Electron affinity and ionisation energy in a set of sheets that contain tellurium

This table gives calculated values of the electron affinity and ionisation energy for 12 sheets that contain tellurium, with every calculation done in GPAW 26.7.0 at the r2SCAN level. For the structures, I used geometries that had been relaxed earlier with rev-vdW-DF2.

```
crystal	form	electron affinity (eV)	ionisation energy (eV)
PtTeSe	single layer	5.01	5.143
WMoTe2Se2	2 layers	3.89	5.019
MoTe2	turned 180°, Te over a hollow	3.87	5.017
SnSb2Te4	single layer	4.16	4.987
VTe2	4 layers	4.87	4.971
WMoTe4	2 layers	3.77	4.863
WTe2	turned 180°, Te over a hollow	3.61	4.819
SnTe	single layer	3.82	4.599
Pb2TeSe	single layer	3.36	4.501
Ge2TeSe	single layer	3.71	4.354
Ge4Te2SeS	single layer	3.74	4.324
WTeSe	4 layers	3.20	3.590
```

The two ends of the range of ionisation energy are PtTeSe, with the highest ionisation energy of 5.143 eV, and WTeSe, with the lowest ionisation energy of 3.590 eV. The electron affinity and the ionisation energy appear to be linked, since a larger electron affinity generally comes with a higher ionisation energy in this set.

Not all crystals fit this pattern, as the case of VTe2 and WMoTe2Se2 shows: the electron affinity of VTe2 is larger (4.87 eV against 3.89 eV), while its ionisation energy is lower (4.971 eV against 5.019 eV). The crystals Ge4Te2SeS and WTe2 break the pattern as well, since Ge4Te2SeS combines the larger electron affinity of the two (3.74 eV vs. 3.61 eV) with a lower ionisation energy (4.324 eV vs. 4.819 eV).